### Crystals of three elements: minimum direct gaps

I ran mBJ calculations in VASP on 13 crystals of three elements, and the table below collects their minimum direct gaps. All calculations start from structures relaxed with PBE. The mean atomic mass is not a calculated result. It follows directly from the formula.

| crystal | structure | minimum direct gap (eV) | mean atomic mass (u) |
|---|---|---|---|
| HfSn3O8 | Pm | 4.30 | 55 |
| Sr4As2O | I4/mmm | 1.90 | 74 |
| NaYO2 | R-3m | 6.24 | 36 |
| Al2AsP | R3m | 2.85 | 40 |
| RbReO4 | I4_1/a | 5.22 | 56 |
| NaYbSe2 | R-3m | 3.88 | 88 |
| ScAuF4 | R-3m | 2.52 | 53 |
| ZnCd3Te4 | P-43m | 1.80 | 114 |
| Ag3BS3 | R-3c | 1.29 | 62 |
| MgSnN2 | P3m1 | 0.60 | 43 |
| Al3As2P | Imm2 | 2.34 | 44 |
| Zn5Cd2O7 | R3m | 1.63 | 47 |
| ZrTiS4 | Cmmm | 0.42 | 45 |

I find the largest minimum direct gap for NaYO2 (6.24 eV) and the smallest for ZrTiS4 (0.42 eV). Sorting by mean atomic mass does not bring the minimum direct gap into any recognisable order. Averaged over the 5 crystals that contain oxygen, the minimum direct gap is 3.86 eV, against 1.96 eV for the rest.